For 10 crystals of space group Pmn2_1, we calculated the band gaps with LDA in GPAW 26.7.0, and the results are listed in the table. The crystal structures were relaxed beforehand with a different method, PBE+D3(BJ). Unlike the other columns, the mean atomic mass needs no calculation, since the formula alone fixes it.

```
crystal,mean atomic mass (u),band gap (eV)
TaIrTe4,147.3,0.000
HfMoTe4,130.8,0.000
PbO,111.6,1.642
TiMoTe4,109.0,0.000
Sb4Se5S,91.4,0.750
W2SeS3,90.5,0.810
WMoTeS3,83.9,0.567
Sb4Se3S3,82.0,0.867
VInSe4,80.3,0.000
CuSbS2,62.4,0.000
```

In this table there is no clear relation between band gap and mean atomic mass. It helps to group the crystals. Those that contain tellurium, 4 in all, have a mean band gap of 0.142 eV, while the others come to 0.678 eV.